Calculated Young's modulus and volume per atom of crystals of space group P2/m

For 12 crystals of space group P2/m, the table shows the Young's modulus and volume per atom. These were obtained from EAM calculations in LAMMPS.

| crystal | Young's modulus (GPa) | volume per atom (Å³) |
|---|---|---|
| Fe3CoNi8 | 179 | 11.1 |
| Co2NiCu | 181 | 11.2 |
| Co5NiCu2 | 170 | 11.3 |
| Ni3Cu5 | 162 | 11.6 |
| Fe3Co8Pd | 131 | 11.7 |
| Ni3CuPt2 | 158 | 11.9 |
| FeNiPt2 | 151 | 12.6 |
| Fe3CoPt8 | 201 | 13.6 |
| Fe3CoPd8 | 161 | 13.8 |
| CoCuAg2 | 116 | 14.6 |
| Fe3Au5 | 121 | 14.9 |
| Al5Ag | 74 | 16.6 |

In most cases, a higher Young's modulus goes with a smaller volume per atom. Fe3CoPt8 and Ni3Cu5 go against this tendency. The Young's modulus of Fe3CoPt8 is higher, 201 GPa against 162 GPa. Yet its volume per atom is larger, 13.6 Å³ against 11.6 Å³. Along Fe3CoNi8 11.1 Å³, Fe3CoPd8 13.8 Å³, Fe3CoPt8 13.6 Å³, one element is replaced by the next one down its group. The volume per atom follows no steady direction.